**Density, volume per atom and band gap for a set of crystals that contain strontium**

Collected here are the density, volume per atom and band gap of 9 crystals that contain strontium, as obtained from HSE06 calculations in the unnamed plane-wave code. The mean atomic mass follows from the chemical formula alone and is not a result of the calculations.

| crystal | structure | density (g/cm³) | volume per atom (Å³) | band gap (eV) | mean atomic mass (u) |
|---|---|---|---|---|---|
| Sr2TiO4 | I4/mmm | 5.044 | 13.5 | 3.565 | 41.01 |
| SrO2 | I4/mmm | 4.738 | 14.0 | 4.591 | 39.87 |
| SrCa4O5 | C2/m | 3.762 | 14.5 | 5.166 | 32.79 |
| SrBi2O6 | P-31m | 6.967 | 15.9 | 2.921 | 66.84 |
| SrAuGe3 | I4mm | 7.697 | 21.7 | 0.000 | 100.50 |
| SrRhAs | P6_3/mmc | 6.357 | 23.1 | 0.000 | 88.48 |
| SrAlGaS4 | P4/nbm | 3.105 | 23.9 | 3.720 | 44.65 |
| SrCaLiPt | Cm | 4.465 | 30.7 | 0.000 | 82.43 |
| Ba2SrCaAg4Bi4 | C2/m | 7.445 | 31.0 | 0.000 | 139.15 |

Of all the entries, Ba2SrCaAg4Bi4 reaches the largest volume per atom and Sr2TiO4 the smallest volume per atom, at 31.0 Å³ and 13.5 Å³ respectively. Where the mean atomic mass is higher, the volume per atom is mostly larger too. Compared with SrCa4O5, Sr2TiO4 has the higher mean atomic mass (41.01 u against 32.79 u). Even so, its volume per atom is smaller: 13.5 Å³ against 14.5 Å³. Likewise, SrAuGe3 has a higher mean atomic mass than SrAlGaS4 (100.50 u versus 44.65 u), while its volume per atom is smaller, with 21.7 Å³ for SrAuGe3 against 23.9 Å³ for SrAlGaS4. Taken on their own, the 4 crystals that contain oxygen give a mean volume per atom of 14.5 Å³, against 26.1 Å³ for the rest.